SevenNet-l3i5+D3(BJ) calculations in SevenNet gave the mean nearest-neighbour distance and estimated Vickers hardness listed here for 10 crystals that contain phosphorus.

| crystal | structure | mean nearest-neighbour distance (Å) | estimated Vickers hardness (GPa) |
|---|---|---|---|
| In4SbAs2P | Amm2 | 2.6240 | 3 |
| In2AsP | P-4m2 | 2.5857 | 4 |
| AlIn2P3 | P3m1 | 2.4474 | 5 |
| Al4SbAs2P | Amm2 | 2.4410 | 4 |
| AlGa4As4P | Cm | 2.4123 | 5 |
| Al4GaAs4P | I-4 | 2.4073 | 5 |
| Al3In2P5 | R3m | 2.4009 | 5 |
| Ga2InP3 | P6_3mc | 2.3949 | 5 |
| Ga2AsP | P-4m2 | 2.3916 | 5 |
| Al4GaP5 | I-4 | 2.3550 | 6 |

In4SbAs2P has the largest mean nearest-neighbour distance in the table, 2.6240 Å, and Al4GaP5 the smallest, 2.3550 Å. In most pairs of crystals, the one with the larger mean nearest-neighbour distance has the lower estimated Vickers hardness. The trend fails for AlIn2P3 against Al4SbAs2P. With the larger mean nearest-neighbour distance (2.4474 Å against 2.4410 Å), AlIn2P3 has the higher estimated Vickers hardness (5 GPa against 4 GPa).